The table lists elastic constant C44, elastic constant C33 and bulk modulus for 11 crystals of space group P3m1. All values were calculated with SevenNet-0 in SevenNet.

| crystal | C44 (GPa) | C33 (GPa) | bulk modulus (GPa) |
|---|---|---|---|
| TaWMoN3 | 66.3 | 727.7 | 363.4 |
| Fe2Co5Ni3 | 38.5 | 414.8 | 173.5 |
| Hf2TiCN2 | 138.5 | 377.9 | 248.6 |
| Si4GeSnC4 | 50.2 | 261.7 | 146.4 |
| InBP2 | 17.7 | 162.9 | 72.0 |
| TiNbCrN3 | 66.5 | 158.9 | 164.6 |
| Be7HgTe2S6 | 25.8 | 138.6 | 63.8 |
| Zn4TeSe3 | 16.0 | 92.5 | 52.1 |
| SiGe11 | 15.3 | 90.6 | 49.8 |
| Cd8Te4SeS3 | 9.1 | 60.8 | 37.7 |
| In3TlSb4 | 9.6 | 60.0 | 36.4 |

Elastic constant C44 spans from 9.1 GPa for Cd8Te4SeS3 to 138.5 GPa for Hf2TiCN2. So Hf2TiCN2 has the highest elastic constant C44 and Cd8Te4SeS3 the lowest elastic constant C44. Look at elastic constant C44 and bulk modulus side by side. A higher elastic constant C44 usually comes with a higher bulk modulus. Not every crystal fits. Hf2TiCN2 has a higher elastic constant C44 than TaWMoN3 (138.5 GPa against 66.3 GPa), but a lower bulk modulus (248.6 GPa against 363.4 GPa).